Crystals that contain arsenic: band gap, elastic constant C13, minimum optical phonon frequency and density

Here are band gap, elastic constant C13, minimum optical phonon frequency and density of 12 crystals that contain arsenic. Every number comes from an r2SCAN calculation in the unnamed code.

| crystal | band gap (eV) | C13 (GPa) | min. optical phonon at Γ (cm⁻¹) | density (g/cm³) |
|---|---|---|---|---|
| Mo2SbAs (P-6m2) | 0.00 | 139 | 155.29 | 9.044 |
| Ti2AsC (R-3m) | 0.00 | 127 | 194.64 | 5.661 |
| NbAs (I4_1md) | 0.00 | 115 | 148.10 | 7.924 |
| In2AsP (R-3m) | 0.00 | 58 | 85.42 | 6.380 |
| La2AsClF2 (P4mm) | 0.60 | 58 | 71.29 | 5.788 |
| SrTaNiAs2 (I-4m2) | 0.00 | 54 | 68.37 | 7.655 |
| SrTiNiAs2 (I-4m2) | 0.00 | 48 | 85.80 | 5.626 |
| In3AsPN (P3m1) | 0.00 | 47 | 39.58 | 5.589 |
| Al2SbAs (P-4m2) | 1.08 | 47 | 86.41 | 3.995 |
| Al3AsP2 (P3m1) | 1.71 | 43 | 83.79 | 2.830 |
| Mg2AsH (P4/mmm) | 0.00 | 13 | 104.27 | 3.211 |
| ScAsO4 (I-4) | 5.44 | 5 | 63.10 | 2.260 |

The elastic constant C13 of Mo2SbAs is the highest in the set (139 GPa), and that of ScAsO4 is the lowest (5 GPa). In most cases, the crystal with the higher density also has the higher elastic constant C13. SrTaNiAs2 and Ti2AsC do not fit the tendency. The density of SrTaNiAs2 is higher (7.655 g/cm³ against 5.661 g/cm³), while its elastic constant C13 is lower (54 GPa against 127 GPa). Ti2AsC and SrTiNiAs2 have nearly the same density (5.661 g/cm³ and 5.626 g/cm³) but clearly different elastic constant C13 (127 GPa and 48 GPa).